Calculated volume per atom and density for 7 crystals of four elements. Method: SevenNet-0. Code: SevenNet. Mean atomic mass is not a calculated result. It follows from the formula.

```
crystal	structure	volume per atom (Å³)	mean atomic mass (u)	density (g/cm³)
KNaNiF4	I4mm	14.69	28	3.2
ZrHf2GeO8	Pmm2	11.19	54	8.0
HfVSi2Ge2	F222	15.39	72	7.7
ZrHf2MoC4	C2/m	12.11	74	10.1
Fe2SeI2O	P4mm	23.04	77	5.5
ZnCd2HgS4	Pm	24.89	77	5.2
CuAu2Pd3Sn2	Pmm2	17.09	127	12.3
```

ZnCd2HgS4 has the largest volume per atom in the table, 24.89 Å³. ZrHf2GeO8 has the smallest, 11.19 Å³. Most crystals here follow one pattern. The larger the volume per atom, the higher the mean atomic mass. A few break it. ZnCd2HgS4 and CuAu2Pd3Sn2 go against this. Volume per atom: 24.89 Å³ for ZnCd2HgS4, 17.09 Å³ for CuAu2Pd3Sn2. Mean atomic mass: 77 u for ZnCd2HgS4, 127 u for CuAu2Pd3Sn2. So ZnCd2HgS4 has the larger volume per atom but the lower mean atomic mass. 3 crystals contain hafnium. Their mean volume per atom is 12.90 Å³. The others average 19.93 Å³. These calculations do not show whether all of these crystals can be made. Some exist only on paper.